Here are 8 point defects in crystals that contain oxygen with their defect formation energy and gap between filled and empty levels. Every value was computed with PBE, and the runs were done in Quantum ESPRESSO.

| crystal | crystal structure | defect | defect formation energy (eV) | gap between filled and empty levels (eV) |
|---|---|---|---|---|
| AlGaO3 | Cm | Al-on-Ga antisite (4-fold site), cell of 30 atoms | −2.864 | 3.17 |
| SiGeO4 | Cmmm | Ge-on-Si antisite, cell of 24 atoms | 3.104 | 2.64 |
| Sr2HfTiO6 | I4/m | Ti-on-Hf antisite, cell of 40 atoms | 1.143 | 2.60 |
| MgZnSn2O6 | R3 | Sn interstitial, cell of 41 atoms | 5.653 | 0.91 |
| HfTiO4 | P-42_1m | H interstitial, cell of 25 atoms | 0.556 | 0.00 |
| TiO2 | Pnma | Li interstitial, cell of 25 atoms | −1.061 | 0.00 |
| ZrO2 | P2_1/c | Li interstitial, cell of 25 atoms | 0.900 | 0.00 |
| MgZnCdO3 | P3m1 | Mg vacancy, cell of 23 atoms | 7.939 | 0.00 |

Sorting by gap between filled and empty levels leaves the defect formation energy without a clear pattern.

The energies below are for neutral defects, taking the pure elements as the source and sink of atoms.